The table below lists the density of states near the Fermi level and volume per atom of 12 crystals of space group P-4m2, as calculated with PBE in CP2K.

```json
[
  {"crystal": "NbW7", "DOS within 0.2 eV of the Fermi level (states/eV per atom)": 0.5, "volume per atom (Å³)": 16.518},
  {"crystal": "WSiGe2", "DOS within 0.2 eV of the Fermi level (states/eV per atom)": 1.0, "volume per atom (Å³)": 22.900},
  {"crystal": "HfNbO4", "DOS within 0.2 eV of the Fermi level (states/eV per atom)": 0.7, "volume per atom (Å³)": 10.916},
  {"crystal": "ZrSiGe2", "DOS within 0.2 eV of the Fermi level (states/eV per atom)": 0.6, "volume per atom (Å³)": 25.637},
  {"crystal": "GaSbAs2", "DOS within 0.2 eV of the Fermi level (states/eV per atom)": 0.5, "volume per atom (Å³)": 29.430},
  {"crystal": "B2SbN", "DOS within 0.2 eV of the Fermi level (states/eV per atom)": 0.3, "volume per atom (Å³)": 12.227},
  {"crystal": "HfNbS4", "DOS within 0.2 eV of the Fermi level (states/eV per atom)": 0.8, "volume per atom (Å³)": 19.477},
  {"crystal": "KCuPbN2", "DOS within 0.2 eV of the Fermi level (states/eV per atom)": 0.8, "volume per atom (Å³)": 20.822},
  {"crystal": "HfNbSe4", "DOS within 0.2 eV of the Fermi level (states/eV per atom)": 0.9, "volume per atom (Å³)": 22.873},
  {"crystal": "SnPb3", "DOS within 0.2 eV of the Fermi level (states/eV per atom)": 0.2, "volume per atom (Å³)": 42.289},
  {"crystal": "CuAgH2O2", "DOS within 0.2 eV of the Fermi level (states/eV per atom)": 0.2, "volume per atom (Å³)": 10.504},
  {"crystal": "MoSiC2", "DOS within 0.2 eV of the Fermi level (states/eV per atom)": 0.7, "volume per atom (Å³)": 11.913}
]
```

Consider the series HfNbO4 0.7 states/eV per atom, HfNbS4 0.8 states/eV per atom, HfNbSe4 0.9 states/eV per atom. Only one element differs from step to step, each time the next one down its group, and the density of states near the Fermi level becomes larger at each step. Sorting the crystals by density of states near the Fermi level gives no recognizable order in the volume per atom. Of the crystals in the table, 3 contain hafnium. Their mean density of states near the Fermi level is 0.8 states/eV per atom, and that of the others 0.5 states/eV per atom.

PBE usually gives volumes slightly larger than measured, and hence densities that are slightly too low.